**Calculated formation energy, volume per atom and maximum zone-centre phonon frequency without LO shift for crystals of space group R3m**

For 10 crystals of space group R3m we calculated the formation energy, volume per atom and maximum zone-centre phonon frequency without LO shift with SevenNet-l3i5 in SevenNet, and the table collects those values.

| crystal | formation energy (eV/atom) | volume per atom (Å³) | max. phonon at Γ, no LO shift (cm⁻¹) |
|---|---|---|---|
| TiSiC2 | -0.11 | 11.97 | 733.0 |
| HgPbSeS | -0.27 | 25.65 | 189.0 |
| Ti3Co8Mo | -0.29 | 12.21 | 373.5 |
| CoRuSi2Sb2 | -0.29 | 17.28 | 288.4 |
| Ti3Co8W | -0.30 | 12.18 | 369.1 |
| Al4Sb2AsP | -0.32 | 26.03 | 404.2 |
| ZrHfAl4C5 | -0.44 | 12.07 | 757.6 |
| CdPbSe2 | -0.51 | 34.87 | 159.8 |
| Cs2IrI3Cl3 | -1.07 | 38.97 | 291.1 |
| HfTi3VN5 | -1.60 | 9.85 | 603.8 |

Knowing the formation energy of a crystal in this table doesn't really tell you much about its volume per atom. The formation energy spans from -1.60 eV/atom for HfTi3VN5 up to -0.11 eV/atom for TiSiC2.